Crystals of space group P4_2/mnm: band gap, elastic constant C33 and elastic constant C12

We calculated the band gap, elastic constant C33 and elastic constant C12 of 8 crystals of space group P4_2/mnm with PBEsol, using Quantum ESPRESSO, and collected the results in the table below.

```json
[
  {"crystal": "BeO", "band gap (eV)": 7.101, "C33 (GPa)": 461.9, "C12 (GPa)": 138.79},
  {"crystal": "SiO2", "band gap (eV)": 5.391, "C33 (GPa)": 701.1, "C12 (GPa)": 189.49},
  {"crystal": "MgS", "band gap (eV)": 3.283, "C33 (GPa)": 93.8, "C12 (GPa)": 49.77},
  {"crystal": "MgP2O6", "band gap (eV)": 2.684, "C33 (GPa)": 635.8, "C12 (GPa)": 213.02},
  {"crystal": "MgSe", "band gap (eV)": 2.498, "C33 (GPa)": 77.0, "C12 (GPa)": 42.71},
  {"crystal": "ZnSe", "band gap (eV)": 1.362, "C33 (GPa)": 111.9, "C12 (GPa)": 54.04},
  {"crystal": "ZnO", "band gap (eV)": 0.721, "C33 (GPa)": 230.3, "C12 (GPa)": 103.62},
  {"crystal": "CdO", "band gap (eV)": 0.000, "C33 (GPa)": 157.1, "C12 (GPa)": 80.37}
]
```

The range of elastic constant C33 runs from 77.0 GPa for MgSe up to 701.1 GPa for SiO2. As a rule, a higher elastic constant C33 comes with a higher elastic constant C12 here, with some exceptions. SiO2 and MgP2O6 run the other way. The elastic constant C33 of SiO2, at 701.1 GPa, is higher than the 635.8 GPa of MgP2O6, yet the elastic constant C12 of SiO2 is lower, at 189.49 GPa against 213.02 GPa. In the table, 5 crystals contain oxygen. Their mean elastic constant C33 is 437.2 GPa, compared with 94.2 GPa for the rest. Expect PBEsol band gaps to be on the small side compared with measured values.